Here are calculated values for 12 crystals of space group R-3m, covering density and volume per atom, obtained with PET-OMAD-S using UPET. The mean atomic mass column comes straight from the chemical formula rather than from the calculations.

| crystal | mean atomic mass (u) | density (g/cm³) | volume per atom (Å³) |
|---|---|---|---|
| TaWC2 | 97.2 | 15.2 | 10.6 |
| HfWC2 | 96.6 | 14.5 | 11.1 |
| NaCuI2 | 85.1 | 5.3 | 26.7 |
| Lu2Zn17 | 76.9 | 8.5 | 15.0 |
| ScNb | 68.9 | 5.8 | 19.6 |
| Sr2N | 63.1 | 3.4 | 30.5 |
| Mg6BiAs3 | 58.0 | 3.9 | 24.9 |
| Sc2AlGa3 | 54.3 | 5.3 | 17.1 |
| Zr2CN | 52.1 | 7.1 | 12.2 |
| Zr2TaB6 | 47.6 | 8.2 | 9.7 |
| Zr2TiB6 | 32.8 | 5.7 | 9.6 |
| Al7Cu | 31.6 | 3.4 | 15.5 |

Of all the entries, Sr2N shows the largest volume per atom (30.5 Å³) and Zr2TiB6 the smallest (9.6 Å³). The volume per atom and the density broadly run against each other here: where the first is larger, the second is usually lower. One pair that goes against the trend is Lu2Zn17 and Zr2TiB6. The volume per atom is 15.0 Å³ for Lu2Zn17 and 9.6 Å³ for Zr2TiB6, while the density is 8.5 g/cm³ and 5.7 g/cm³, so the density of Lu2Zn17 is higher despite its larger volume per atom. The higher density of Lu2Zn17 is explained entirely by its heavier atoms. Its mean atomic mass is 76.9 u, against 32.8 u for Zr2TiB6, and since density is that mass divided by the volume per atom, this outweighs the larger volume per atom of Lu2Zn17. The same happens with NaCuI2 and Al7Cu, where NaCuI2 has a larger volume per atom of 26.7 Å³ against 15.5 Å³ for Al7Cu and still ends up with a higher density, 5.3 g/cm³ as opposed to 3.4 g/cm³. What makes NaCuI2 the denser crystal, despite its larger volume per atom, is its mean atomic mass of 85.1 u, compared with 31.6 u for Al7Cu. Since density is mean atomic mass over volume per atom, the heavier atoms are the reason. For the 3 crystals that contain zirconium, the mean volume per atom is 10.5 Å³. The rest of the table averages 19.0 Å³.